Computed minimum direct gaps for crystals of three elements

The values below are calculated with r2SCAN+rVV10 in the unnamed code and cover the minimum direct gaps of 21 crystals of three elements. The structures come from a prior relaxation with r2SCAN. The mean atomic mass follows from the formula alone and is not a result of the calculations.

| crystal | mean atomic mass (u) | minimum direct gap (eV) |
|---|---|---|
| AlHO2 (Pmn2_1) | 15.0 | 6.814 |
| CoHO2 (Pnnm) | 23.0 | 1.608 |
| AlGaO3 (Cc) | 28.9 | 3.981 |
| MgZnO2 (Cm) | 30.4 | 2.526 |
| Al2Ga3N5 (R3m) | 33.3 | 2.910 |
| NbGaO4 (C2/m) | 37.8 | 4.298 |
| AlAgO2 (R-3m) | 41.7 | 3.340 |
| TiSnO3 (P2_1/m) | 42.9 | 2.468 |
| TaVO5 (P2_1/m) | 44.6 | 2.117 |
| BaTiO3 (P2_1/m) | 46.6 | 4.474 |
| Si3Sn9O16 (C222) | 50.3 | 1.518 |
| ZnIn2F4 (I4/mmm) | 53.0 | 2.893 |
| PbSO3 (P2_1/m) | 57.5 | 3.709 |
| Zn2SeS (P3m1) | 60.4 | 2.009 |
| CsFeS2 (Immm) | 63.2 | 1.612 |
| GaIn3P4 (Cm) | 67.3 | 1.069 |
| FeAsSe (P2_1/c) | 69.9 | 0.753 |
| Al2In3As5 (R3m) | 77.3 | 0.696 |
| In6As5P (Cm) | 91.2 | 0.194 |
| GePb4Te5 (R-3m) | 153.9 | 0.866 |
| TlPbI3 (Cmcm) | 158.5 | 2.487 |

A larger minimum direct gap largely goes together with a lower mean atomic mass, though not for every pair of crystals. The tendency does not hold for PbSO3 and CoHO2. With a minimum direct gap of 3.709 eV, PbSO3 exceeds CoHO2 (1.608 eV) in this respect, but its mean atomic mass of 57.5 u is higher than that of CoHO2, which is 23.0 u. The mean atomic mass separates MgZnO2 (30.4 u) clearly from TlPbI3 (158.5 u), even though their values of minimum direct gap are nearly equal at 2.526 eV and 2.487 eV.